## Crystals of 5 elements: formation energy and effective electron mass

For 9 crystals of 5 elements, the formation energy and effective electron mass below were computed with PBEsol using GPAW. The mean atomic mass follows directly from the formula.

| crystal | formation energy (eV/atom) | mean atomic mass (u) | electron mass (mₑ) |
|---|---|---|---|
| BaSrZrTiO6 (Pmmm) | −3.2719 | 46.0 | 0.6 |
| Mg4SiGe2SnO12 (P1) | −2.1377 | 29.1 | 0.3 |
| ZnCdSiGeO6 (R3) | −1.8460 | 37.4 | 0.3 |
| Cs2BaSnBr2Cl4 (I4/mmm) | −1.8297 | 82.3 | 0.5 |
| TaInBiSbO8 (Cm) | −1.8140 | 62.9 | 1.3 |
| Cs2AlInBr4Cl2 (I4/mmm) | −1.5285 | 79.8 | 0.3 |
| Li2Ga4CuAgS8 (Amm2) | −0.7803 | 45.0 | 0.2 |
| MgZnCd2Te3S (P1) | −0.5683 | 91.2 | 0.1 |
| CsLuScAsC (P4_2mc) | −0.3799 | 88.0 | 2.1 |

The effective electron mass is largest for CsLuScAsC, at 2.1 mₑ, and smallest for MgZnCd2Te3S, at 0.1 mₑ. These data show no clear trend of mean atomic mass with effective electron mass.